# Silicon vacancies compared by maximum shift of a host atom and outward shift of the neighbours

For this exercise we calculated the maximum shift of a host atom and outward shift of the neighbours of 8 silicon vacancies with SevenNet-l3i5, using SevenNet, and collected the results in the table.

\begin{tabular}{lrrrr}
\hline
crystal & crystal structure & defect & max. shift of a host atom (Å) & mean outward shift of neighbours (Å) \\
\hline
Si9Ge & R3m & Si vacancy (site 8 of 9), cell of 29 atoms & 2.064 & -0.57 \\
Si5Ge & C2/m & Si vacancy (site 3 of 5), cell of 23 atoms & 0.826 & 0.23 \\
Si5Sn & P3m1 & Si vacancy (site 5 of 5), cell of 23 atoms & 0.376 & -0.31 \\
SiC & wurtzite & Si vacancy, cell of 47 atoms & 0.228 & 0.17 \\
TaSi4C5 & P3m1 & Si vacancy (site 2 of 4), cell of 39 atoms & 0.226 & 0.21 \\
RuSi & CsCl type & Si vacancy, cell of 31 atoms & 0.100 & 0.06 \\
HfSi & Pnma & Si vacancy, cell of 31 atoms & 0.087 & -0.02 \\
Co3NiSi8 & Cmmm & Si vacancy (next to 2 Co and 2 Ni), cell of 23 atoms & 0.065 & 0.01 \\
\hline
\end{tabular}

We looked for a link between the maximum shift of a host atom and the outward shift of the neighbours in this table and found none that is clear.